# A table of minimum optical phonon frequency and bulk modulus for crystals that contain rhodium

Here are the minimum optical phonon frequency and bulk modulus I calculated for 11 crystals that contain rhodium, using MACE-MPA-0 as implemented in MACE.

| crystal | min. optical phonon at Γ (cm⁻¹) | bulk modulus (GPa) |
|---|---|---|
| Fe5Rh4Ir (P4/m) | 81.4 | 201.06 |
| Al3NiRhRu (P4mm) | 110.4 | 184.26 |
| Sr4NbRhO8 (C2/m) | 56.4 | 117.37 |
| Cu3Rh (R-3m) | 77.0 | 151.52 |
| Al3NiRhIr (P3m1) | 131.6 | 200.50 |
| Al7Rh (Pmmm) | 78.0 | 101.18 |
| Co2Rh (CdI2 type) | 97.1 | 224.82 |
| Li4CdRh2Pb (R3m) | 48.0 | 61.43 |
| Li4HgRh2Pb (R3m) | 43.4 | 66.36 |
| Co2RhRu (P4/mmm) | 115.0 | 231.85 |
| LaInRh2Sb (I4mm) | 69.5 | 76.32 |

The bulk modulus ranges from 61.43 GPa for Li4CdRh2Pb up to 231.85 GPa for Co2RhRu. The bulk modulus and the minimum optical phonon frequency broadly go together here, so that a higher bulk modulus usually comes with a higher minimum optical phonon frequency. An example that does not follow the pattern is Fe5Rh4Ir, whose bulk modulus of 201.06 GPa exceeds the 184.26 GPa of Al3NiRhRu, while the minimum optical phonon frequency of Fe5Rh4Ir (81.4 cm⁻¹) is lower than that of Al3NiRhRu (110.4 cm⁻¹).